Calculations with VASP 6.6.1 at the rSCAN level yielded the band gaps reported below for 13 crystals that contain barium. The crystal structures used in these calculations had previously been relaxed at the PBE level. The mean atomic mass requires no calculation, as it is fixed by the chemical formula.

\begin{tabular}{lrrr}
\hline
crystal & structure & mean atomic mass (u) & band gap (eV) \\
\hline
BaNb2V2O11 & R-3m & 38 & 2.51 \\
BaAl2SnO6 & P4/mmm & 41 & 0.00 \\
BaSrAl7Ge & P4mm & 49 & 0.00 \\
BaSrNb2O6 & P4/mmm & 51 & 0.00 \\
Ba2ZrTiO6 & P4mm & 51 & 2.10 \\
BaPdF4 & I4/mcm & 53 & 1.66 \\
BaTi2PbO6 & I4mm & 54 & 2.47 \\
Ba2HfVO6 & P4/mmm & 60 & 0.00 \\
BaZr2PbO6 & Amm2 & 62 & 3.91 \\
BaWO4 & I4\_1/a & 64 & 4.98 \\
BaSn2PbO6 & Amm2 & 68 & 1.27 \\
BaAg2O2 & P-3m1 & 77 & 0.21 \\
Ba2N & R-3m & 96 & 0.00 \\
\hline
\end{tabular}

In this set of crystals, knowing the mean atomic mass gives little indication of the band gap.